This table gives computed maximum atomic spin moment, outward shift of the neighbours and defect formation energy for 11 nickel vacancies. The calculations used r2SCAN as implemented in VASP 6.6.1.

| crystal | crystal structure | defect | max. spin moment of an atom (μB) | mean outward shift of neighbours (Å) | defect formation energy (eV) |
|---|---|---|---|---|---|
| Ni20Sn3B6 | Fm-3m | Ni vacancy (14-fold site), cell of 28 atoms | 0.00 | 0.0 | 1.0 |
| NiO | rock salt | Ni vacancy, cell of 31 atoms | 1.68 | 0.2 | -0.8 |
| Ni7Ag | Fm-3m | Ni vacancy (next to 2 Ag and 10 Ni), cell of 31 atoms | 0.82 | 0.0 | 1.1 |
| RbNiCl3 | P6_3/mmc | Ni vacancy, cell of 29 atoms | 1.54 | 0.2 | 3.8 |
| KNiPS4 | P4_2/mnm | Ni vacancy (site 2 of 2), cell of 27 atoms | 0.51 | 0.2 | 2.3 |
| CoNi | R-3m | Ni vacancy, cell of 31 atoms | 1.95 | 0.0 | 1.7 |
| AlNi3 | Cu3Au type | Ni vacancy, cell of 31 atoms | 0.42 | 0.0 | 1.9 |
| Ni | fcc | Ni vacancy, cell of 26 atoms | 0.78 | 0.0 | 1.5 |
| Ga2NiS4 | – | Ni vacancy, sheet, cell of 27 atoms | 1.10 | 0.0 | 2.6 |
| CoNi3 | Cmmm | Ni vacancy (next to 2 Co and 10 Ni), cell of 31 atoms | 2.01 | 0.0 | 1.6 |
| FeNiPt2 | P4/mmm | Ni vacancy, cell of 31 atoms | 3.46 | 0.0 | 1.4 |

At 3.8 eV, the Ni vacancy in RbNiCl3 shows the highest defect formation energy of the set. The Ni vacancy in NiO shows the lowest, with -0.8 eV. In this set, the outward shift of the neighbours does not follow the defect formation energy in any clear way. The defects are neutral. Their energies refer to atoms exchanged with the pure elements.